## Refractive index at 193 nm and extinction coefficient at 193 nm of crystals of three elements

This table collects refractive index at 193 nm and extinction coefficient at 193 nm for 13 crystals of three elements, each calculated with LDA in Elk. Before these calculations, all structures had been relaxed with r2SCAN.

| crystal | structure | refractive index at 193 nm | extinction coefficient at 193 nm |
|---|---|---|---|
| MoSiGe | P3_212 | 2.08 | 3.714 |
| CdSnP2 | P-4m2 | 1.10 | 2.459 |
| PbTiO3 | cubic perovskite | 2.34 | 2.354 |
| CdPbP2 | P-4m2 | 1.06 | 2.271 |
| ZrHf2N2 | R3m | 2.10 | 2.090 |
| NbCo2Ag | Pm-3m | 1.13 | 2.077 |
| Ba3As2S8 | P-3m1 | 2.01 | 2.072 |
| Al8Pt5Ru3 | Pm-3m | 2.56 | 1.933 |
| Ge3Te2Se | I4/mmm | 1.75 | 1.842 |
| NbCo2Ag | Heusler | 1.11 | 1.766 |
| Pb3Te2Se | I4/mmm | 1.35 | 1.557 |
| TiPbSe3 | cubic perovskite | 1.13 | 1.169 |
| Ba2CuO3 | Immm | 2.20 | 0.699 |

Extinction coefficient at 193 nm does not follow refractive index at 193 nm in any clear way here. The 3 crystals that contain selenium have a mean extinction coefficient at 193 nm of 1.523, the others one of 2.143. The refractive index at 193 nm barely separates MoSiGe (2.08) from ZrHf2N2 (2.10), whereas the extinction coefficient at 193 nm does: 3.714 against 2.090. The highest extinction coefficient at 193 nm in the table belongs to MoSiGe, at 3.714, and the lowest to Ba2CuO3, at 0.699.